Tabulated formation energy and band gap for crystals of space group I-4

For 17 crystals of space group I-4, the formation energy and band gap were computed with VASP using PBE. The values are collected in the table below. The column for mean atomic mass stands apart from the others, being derived from the formula rather than calculated.

```json
[
  {"crystal": "Pd16SbPI2", "formation energy (eV/atom)": -0.11, "band gap (eV)": 0.0, "mean atomic mass (u)": 105.46},
  {"crystal": "In2CdSe4", "formation energy (eV/atom)": -0.58, "band gap (eV)": 1.0, "mean atomic mass (u)": 93.99},
  {"crystal": "AlIn4As5", "formation energy (eV/atom)": -0.29, "band gap (eV)": 0.0, "mean atomic mass (u)": 86.09},
  {"crystal": "TiSnSe4", "formation energy (eV/atom)": -0.58, "band gap (eV)": 0.5, "mean atomic mass (u)": 80.41},
  {"crystal": "TaOsBi2O8", "formation energy (eV/atom)": -1.52, "band gap (eV)": 0.0, "mean atomic mass (u)": 76.43},
  {"crystal": "Ca2MgGe2Pb", "formation energy (eV/atom)": -0.30, "band gap (eV)": 0.0, "mean atomic mass (u)": 76.15},
  {"crystal": "WSnS4", "formation energy (eV/atom)": -0.34, "band gap (eV)": 0.8, "mean atomic mass (u)": 71.80},
  {"crystal": "NaGe2BiP4", "formation energy (eV/atom)": 0.02, "band gap (eV)": 0.2, "mean atomic mass (u)": 62.64},
  {"crystal": "AlGaAg2S4", "formation energy (eV/atom)": -0.64, "band gap (eV)": 1.4, "mean atomic mass (u)": 55.09},
  {"crystal": "LaLuNb2O8", "formation energy (eV/atom)": -3.16, "band gap (eV)": 3.9, "mean atomic mass (u)": 52.31},
  {"crystal": "SnO2", "formation energy (eV/atom)": -1.30, "band gap (eV)": 2.2, "mean atomic mass (u)": 50.24},
  {"crystal": "CaTiRuPbO6", "formation energy (eV/atom)": -2.05, "band gap (eV)": 0.0, "mean atomic mass (u)": 49.22},
  {"crystal": "LiYZrHfO6", "formation energy (eV/atom)": -3.16, "band gap (eV)": 3.9, "mean atomic mass (u)": 46.16},
  {"crystal": "InPS4", "formation energy (eV/atom)": -0.37, "band gap (eV)": 2.4, "mean atomic mass (u)": 45.67},
  {"crystal": "LaScNb2O8", "formation energy (eV/atom)": -3.09, "band gap (eV)": 3.5, "mean atomic mass (u)": 41.47},
  {"crystal": "YTaSi2O8", "formation energy (eV/atom)": -2.90, "band gap (eV)": 3.4, "mean atomic mass (u)": 37.83},
  {"crystal": "LiCdPO4", "formation energy (eV/atom)": -2.06, "band gap (eV)": 3.1, "mean atomic mass (u)": 30.62}
]
```

Averaged over the 8 crystals that contain oxygen, the band gap is 2.5 eV, whereas the others average 0.7 eV. Where the band gap is larger, the formation energy is usually lower. A comparison of InPS4 with CaTiRuPbO6 runs the other way. With 2.4 eV against 0.0 eV, the band gap of InPS4 is larger, while its formation energy, −0.37 eV/atom against −2.05 eV/atom, is higher.